The elastic constant C44, Young's modulus and density of crystals of space group P3m1 from calculation

Using UPET 0.3.1, I obtained the elastic constant C44, Young's modulus and density of 18 crystals of space group P3m1 at the PET-MAD-S 1.6 level. These calculated values are listed in the table.

| crystal | C44 (GPa) | Young's modulus (GPa) | density (g/cm³) |
|---|---|---|---|
| In2PN | 27.3 | 95.2 | 5.62 |
| Sc3Al2InN6 | 60.2 | 161.8 | 4.06 |
| TiNbCN | 85.5 | 339.4 | 6.42 |
| TaVN | 56.5 | 237.2 | 11.47 |
| Y3Sc2InN6 | 104.6 | 277.9 | 5.83 |
| Cd4Hg2Te3Se3 | 10.2 | 34.1 | 6.32 |
| Cd4SeS3 | 12.7 | 41.5 | 4.96 |
| Ga5In3As4N4 | 36.0 | 93.4 | 5.93 |
| Mg4TeSe2S | 15.0 | 44.9 | 3.18 |
| Hf2TaSi3C6 | 49.3 | 229.3 | 7.51 |
| Al3Sb2As | 28.8 | 78.2 | 4.05 |
| Mg5Hg3SeS7 | 15.8 | 46.5 | 4.36 |
| HfNbCN | 142.2 | 421.6 | 10.80 |
| ZrCuN2 | 36.7 | 188.8 | 6.43 |
| YAlN2 | 35.7 | 116.4 | 4.17 |
| Na3Li3Sb2 | 7.6 | 27.4 | 2.82 |
| MgHg2Te2Se | 6.9 | 25.0 | 6.41 |
| Hg4TeS3 | 10.9 | 37.1 | 7.52 |

I find the highest elastic constant C44 for HfNbCN (142.2 GPa) and the lowest elastic constant C44 for MgHg2Te2Se (6.9 GPa). As a rule, though not without exception, a crystal with a higher elastic constant C44 also has a higher Young's modulus here. I find a departure from this tendency in Sc3Al2InN6 and Hf2TaSi3C6. The elastic constant C44 is 60.2 GPa for Sc3Al2InN6 and 49.3 GPa for Hf2TaSi3C6, so it is higher for Sc3Al2InN6, yet the Young's modulus of Sc3Al2InN6, 161.8 GPa, is lower than the 229.3 GPa of Hf2TaSi3C6. Splitting the table, the 3 crystals that contain carbon average 92.3 GPa in elastic constant C44, while the others average 31.0 GPa.